Calculations with HSE06, carried out in the unnamed code, give the density of states near the Fermi level, volume per atom and density of the 12 crystals of space group P4/mmm listed below. Derived from the formula alone, the mean atomic mass is not a calculated result.

| crystal | DOS within 0.2 eV of the Fermi level (states/eV per atom) | mean atomic mass (u) | volume per atom (Å³) | density (g/cm³) |
|---|---|---|---|---|
| TiAl5Rh | 0.283 | 41 | 15.92 | 4.257 |
| Sr2Ti2O5 | 0.154 | 39 | 12.93 | 5.008 |
| BaNaNb2O6 | 0.156 | 44 | 12.91 | 5.685 |
| Al4Ni3Ru | 0.257 | 48 | 12.12 | 6.594 |
| Al3Co2Ru | 0.203 | 50 | 11.88 | 6.985 |
| Ti2NiMo | 0.666 | 63 | 14.56 | 7.139 |
| Al3NiRh2 | 0.255 | 58 | 12.66 | 7.549 |
| La2CuAu | 0.577 | 135 | 26.11 | 8.560 |
| HfNbV2N4 | 0.292 | 54 | 10.31 | 8.643 |
| AlRu3Mo2 | 0.696 | 87 | 13.93 | 10.374 |
| Ta3In | 0.396 | 164 | 18.69 | 14.605 |
| Ta5Mo3 | 0.842 | 149 | 16.95 | 14.606 |

In most cases, a crystal with a higher density of states near the Fermi level also has a higher mean atomic mass. TiAl5Rh and Al3Co2Ru run against this tendency: the density of states near the Fermi level of TiAl5Rh is higher (0.283 states/eV per atom against 0.203 states/eV per atom), yet its mean atomic mass is lower (41 u against 50 u). Taken on their own, the 3 crystals that contain molybdenum give a mean density of states near the Fermi level of 0.735 states/eV per atom, against 0.286 states/eV per atom for the rest.